For 8 crystals of space group Amm2 that contain platinum, the table gives the bulk modulus, lattice parameter a and Young's modulus as calculated with SevenNet-l3i5 in SevenNet 0.13.0.

| crystal | bulk modulus (GPa) | a (Å) | Young's modulus (GPa) |
|---|---|---|---|
| Pd4Pt2Si2Ge | 169 | 3.7060 | 89 |
| NiPd3Pt2Si3 | 191 | 3.6314 | 105 |
| Ni4Pt2Si3 | 171 | 3.3820 | 107 |
| Ni2Pd3PtSi3 | 189 | 3.6117 | 120 |
| Ni3Pt2RuSi3 | 230 | 3.5327 | 154 |
| Co2NiPt | 220 | 4.1856 | 162 |
| Fe6Co2NiPt3 | 195 | 3.5866 | 166 |
| MnFeNi9Pt | 201 | 3.5533 | 199 |

No clear connection between Young's modulus and lattice parameter a appears among the crystals listed. A mean lattice parameter a of 3.5728 Å is found for the 5 crystals that contain silicon, and one of 3.7752 Å for the others. The lattice parameter a ranges from 3.3820 Å for Ni4Pt2Si3 to 4.1856 Å for Co2NiPt.